Calculated values (PBEsol, VASP) of the density of states near the Fermi level and work function are tabulated for 16 films with (010) faces.

\begin{tabular}{lrrrr}
\hline
crystal & crystal structure & film & DOS within 0.2 eV of the Fermi level (states/eV per atom) & work function (eV) \\
\hline
AlSb(010) & Cm & 9.6 Å & 0.2 & 4.321 \\
SiC3N4(010) & – & 11 Å, Si at the surface & 0.2 & 5.292 \\
ZrHf3N4(010) & C2/m & 6.4 Å & 0.4 & 3.415 \\
NiPt5SiGe3(010) & Amm2 & 6.9 Å & 0.5 & 4.935 \\
NiPdSiGe(010) & Pmc2\_1 & 5.9 Å & 0.5 & 4.333 \\
TaWSi3Ge(010) & Amm2 & 9.2 Å & 0.6 & 4.372 \\
RuGeO4(010) & Cmmm & 6.3 Å & 0.6 & 6.109 \\
Al4Cu5Ir(010) & C2/m & 4.0 Å & 0.6 & 4.533 \\
WMoSi4(010) & P2\_1/m & 6.8 Å & 0.6 & 4.338 \\
ZrTiSi2(010) & Pmc2\_1 & 15.4 Å & 0.6 & 3.793 \\
VW2Si6(010) & C2/m & 9.0 Å & 0.6 & 4.365 \\
W3Mo(010) & Immm & 8.9 Å & 0.8 & 4.844 \\
Ca2Cu(010) & Pnma & 8.3 Å & 0.8 & 2.993 \\
SrHfRu4Si4(010) & C2/m & 4.1 Å & 0.8 & 4.236 \\
HfNi(010) & Cmcm & 4.9 Å & 0.9 & 3.807 \\
Pd2Ir(010) & Cmmm & 17.4 Å & 1.6 & 5.473 \\
\hline
\end{tabular}

No tendency linking the density of states near the Fermi level to the work function can be made out from these values. The work function of RuGeO4(010), 6.109 eV, is the largest work function in the table. At the other end stands Ca2Cu(010) with 2.993 eV.